Calculations with PET-OMat-S in UPET 0.3.1 were carried out for 15 crystals of space group P31m. The resulting density, elastic constant C33 and lattice parameter a are summarized in the table.

| crystal | density (g/cm³) | C33 (GPa) | a (Å) |
|---|---|---|---|
| Al3GaB2P6 | 2.83 | 238.3 | 6.309 |
| Mg6Te5Se | 3.60 | 59.5 | 7.885 |
| MgCd3Co2O6 | 5.47 | 177.9 | 5.966 |
| Al5GaP2N4 | 3.25 | 258.2 | 5.881 |
| Sc3Al2InN6 | 4.02 | 168.5 | 5.920 |
| Cd2BiAsSe6 | 6.01 | 28.7 | 6.691 |
| In5BN6 | 6.68 | 252.2 | 5.920 |
| Ga3InSb2N6 | 6.06 | 171.7 | 5.713 |
| Si5PbC6 | 5.02 | 467.0 | 5.533 |
| Al5GaN6 | 3.69 | 367.6 | 5.444 |
| Mg5CdTe5Se | 3.93 | 59.8 | 7.906 |
| Al3Ga3As2PN3 | 4.26 | 220.4 | 6.223 |
| GaIn5P6 | 4.52 | 128.2 | 7.192 |
| Al2In3BN6 | 5.55 | 380.0 | 5.633 |
| Sc3Al3In5BN12 | 5.07 | 237.8 | 5.832 |

- The highest elastic constant C33 in the table is found for Si5PbC6 (467.0 GPa), and the lowest elastic constant C33 for Cd2BiAsSe6 (28.7 GPa).
- Across the table, a larger lattice parameter a mostly coincides with a lower elastic constant C33.
- One deviation is seen for Al3GaB2P6 compared with Ga3InSb2N6: the lattice parameter a is larger for Al3GaB2P6 (6.309 Å) than for Ga3InSb2N6 (5.713 Å), whereas the elastic constant C33 of Al3GaB2P6 (238.3 GPa) is higher than that of Ga3InSb2N6 (171.7 GPa).
- A further exception is given by Al3Ga3As2PN3 and Sc3Al2InN6: Al3Ga3As2PN3 has the larger lattice parameter a (6.223 Å against 5.920 Å), yet its elastic constant C33 of 220.4 GPa is higher than that of Sc3Al2InN6 (168.5 GPa).
- Averaged over the 3 crystals that contain selenium, the elastic constant C33 is 49.3 GPa. For the other crystals, the average is 255.7 GPa.